## Band gap and mean nearest-neighbour distance across a set of crystals with the zinc-blende structure

Calculated with r2SCAN-L in VASP 6.6.1, the band gap and mean nearest-neighbour distance of 6 crystals with the zinc-blende structure are collected in the table below. Mean atomic masses in the table follow directly from the formulas and are not results of the calculations.

```
crystal  band gap (eV)  mean atomic mass (u)  mean nearest-neighbour distance (Å)
SnC               0.75                  65.4                                 2.19
AlP               1.86                  29.0                                 2.36
PdTe              0.00                 117.0                                 2.61
GaSe              0.00                  74.3                                 2.65
CdSe              0.84                  95.7                                 2.67
HgTe              0.00                 164.1                                 2.87
```

The mean nearest-neighbour distance and the mean atomic mass tend to rise together: crystals with a larger mean nearest-neighbour distance mostly show a higher mean atomic mass. With a mean nearest-neighbour distance of 2.36 Å, AlP exceeds SnC (2.19 Å) in this respect, yet the mean atomic mass of AlP, 29.0 u, is lower than that of SnC, 65.4 u. Of all entries, HgTe shows the largest mean nearest-neighbour distance and SnC the smallest, with 2.87 Å and 2.19 Å respectively.